## Point defects in crystals that contain copper, change in volume per atom and distance to the site's neighbours from calculation

The change in volume per atom and distance to the site's neighbours of 7 point defects in crystals that contain copper were calculated with PET-MAD-S 1.6+D3(BJ) in UPET and are tabulated below.

| crystal | crystal structure | defect | change in volume (%) | mean distance to neighbours (Å) |
|---|---|---|---|---|
| GaCuTe2 | I-42d | Ge-doped, cell of 32 atoms | 0.510 | 2.685 |
| InCuTe2 | I-42d | Cd-doped, cell of 32 atoms | 2.275 | 2.804 |
| CuAuO | Cmme | Hg-doped, cell of 24 atoms | 1.598 | 2.452 |
| LiCu3I4 | P-43m | Se-doped, cell of 32 atoms | -1.538 | 2.336 |
| Cu2HgGeS4 | I-42m | Ga-doped, cell of 32 atoms | -1.309 | 2.353 |
| Cu3PSe4 | Pmn2_1 | Pb-doped, cell of 32 atoms | 3.857 | 2.900 |
| Cu2ZnSnS4 | I-4 | Mg-doped, cell of 32 atoms | 1.842 | 2.426 |

The change in volume per atom broadly follows the distance to the site's neighbours: crystals whose distance to the site's neighbours is larger mostly have a larger change in volume per atom. Ge-doped GaCuTe2 departs from this: its distance to the site's neighbours is larger than that of Mg-doped Cu2ZnSnS4 (2.685 Å against 2.426 Å), yet its change in volume per atom is smaller (0.510 % against 1.842 %). Se-doped LiCu3I4 has the smallest distance to the site's neighbours (2.336 Å), and Pb-doped Cu3PSe4 the largest (2.900 Å).